The table lists 18 crystals that contain lithium. For each one it gives the density, volume per atom and band gap. All values were calculated with r2SCAN in GPAW.

```
crystal             structure  density (g/cm³)  volume per atom (Å³)  band gap (eV)
LiPt7                   Fm-3m            19.11                  14.9          0.000
LiTaRu2               Heusler            11.48                  14.1          0.000
LiRh                  WC type             6.87                  13.3          0.000
LiBiS2                 P4/mmm             5.38                  21.6          0.000
LiAuH2S2                   Pm             4.51                  16.6          1.071
Li2PdI6                I4/mmm             4.43                  36.7          0.000
LiAs                   P4/mmm             4.21                  16.2          0.000
CaLiGaAs2                P3m1             4.15                  21.3          0.000
Li2AgP               P6_3/mmc             4.04                  15.7          0.000
BaLiCl3      cubic perovskite             3.59                  23.2          4.793
LiCuCl2                  R-3m             3.51                  16.7          2.395
SrLi4Se2Br2            P4/mmm             3.11                  25.7          3.132
Na2Li2TeSe                R3m             2.93                  25.2          2.697
LiAlO2                   P3m1             2.72                  10.1          2.757
CaLiBr3      cubic perovskite             2.65                  35.9          3.743
LiCl                NiAs type             1.99                  17.7          5.827
Li5PS4Cl2                Amm2             1.96                  18.7          3.089
Li2S             antifluorite             1.64                  15.5          3.878
```

At the top for density stands LiPt7, with 19.11 g/cm³. At the bottom stands Li2S, with 1.64 g/cm³. Crystals with a larger band gap mostly have a lower density. The rule is not strict, though. LiAuH2S2 and Li2AgP go against the trend. The band gap is 1.071 eV for LiAuH2S2 and 0.000 eV for Li2AgP. But the density is 4.51 g/cm³ for LiAuH2S2 and 4.04 g/cm³ for Li2AgP, so it is higher for LiAuH2S2.